The table below lists the elastic constant C13 and elastic constant C33 of 11 crystals of four elements, which we calculate with MACE-MPA-0+D3(BJ) in MACE 0.3.16.

| crystal | C13 (GPa) | C33 (GPa) |
|---|---|---|
| YScCO (P6_3mc) | 95 | 203 |
| GaTlSeS (P3m1) | 11 | 48 |
| Sc2GaInS6 (P-3m1) | 32 | 140 |
| La2TiPbO6 (R-3) | 53 | 121 |
| RbLiNb2O6 (R3) | 16 | 18 |
| YScInN3 (P3m1) | 90 | 283 |
| Al4GaInN6 (P3m1) | 87 | 331 |
| La2Ag2Ge3O10 (I4/mmm) | 94 | 170 |
| Ti2SnPbO6 (P4/mmm) | 131 | 318 |
| ZrHfSeS3 (P3m1) | 10 | 45 |
| Al4SbAsP2 (R3m) | 56 | 151 |

- For elastic constant C33, the values run between 18 GPa for RbLiNb2O6 and 331 GPa for Al4GaInN6.
- In most cases, a higher elastic constant C33 goes together with a higher elastic constant C13.
- The tendency does not hold for Al4GaInN6 and YScCO. With 331 GPa against 203 GPa, Al4GaInN6 has the higher elastic constant C33, yet its elastic constant C13 (87 GPa) is lower than that of YScCO (95 GPa).